Calculations with WC, performed in SIESTA 5.4.2, provide the band gaps of the 9 crystals that contain gallium tabulated below. The crystal structures had been relaxed with r2SCAN beforehand. No calculation is involved in the mean atomic mass, which is fixed by the chemical formula.

| crystal | structure | mean atomic mass (u) | band gap (eV) |
|---|---|---|---|
| Ga3Te2S | P-3m1 | 83 | 0.0 |
| Al2Ga3InN6 | Cm | 38 | 1.7 |
| Ga3SbN4 | Cm | 48 | 0.3 |
| GaAlN2 | P3m1 | 31 | 2.8 |
| Ga4InAs4N | R3m | 71 | 0.0 |
| AlGa2As3 | P3m1 | 65 | 0.8 |
| Al2Ga3InP6 | Cm | 47 | 1.3 |
| Al2Ga3InAs6 | Cm | 69 | 0.5 |
| AlGa2InSb4 | Cm | 96 | 0.0 |

In general, the mean atomic mass is lower where the band gap is larger. A counterexample is provided by AlGa2As3 and Ga3SbN4. The former has the larger band gap, 0.8 eV as opposed to 0.3 eV, but the higher mean atomic mass, 65 u as opposed to 48 u. Separating out the 6 crystals that contain aluminium gives a mean band gap of 1.2 eV for this subset and 0.1 eV for the others. Descending one group of the periodic table in the series Al2Ga3InN6 1.7 eV, Al2Ga3InP6 1.3 eV, Al2Ga3InAs6 0.5 eV, the band gap decreases at every step.